Calculations with r2SCAN in the unnamed code give the density of states near the Fermi level, density and formation energy of the 7 crystals of space group R3 collected in the table.

| crystal | DOS within 0.2 eV of the Fermi level (states/eV per atom) | density (g/cm³) | formation energy (eV/atom) |
|---|---|---|---|
| Pd4Si3Ge | 0.27 | 8.293 | -0.288 |
| Ni4Si3Ge | 0.31 | 7.049 | -0.276 |
| Ni4Si3Sn | 0.38 | 7.263 | -0.180 |
| TiFe2BiO6 | 0.47 | 6.645 | -1.915 |
| TaWMoAs3 | 0.57 | 11.461 | -0.255 |
| TiNi4Si3 | 0.63 | 6.482 | -0.435 |
| Al3Co4Si | 0.76 | 6.263 | -0.396 |

By and large, density and formation energy rise together in this table, with a higher density usually meaning a higher formation energy. Not every pair fits, however. For TiFe2BiO6 and Al3Co4Si the density is 6.645 g/cm³ and 6.263 g/cm³, and the formation energy is -1.915 eV/atom and -0.396 eV/atom, so the higher density here goes with the lower formation energy. The highest formation energy in the table belongs to Ni4Si3Sn, at -0.180 eV/atom, and the lowest to TiFe2BiO6, at -1.915 eV/atom.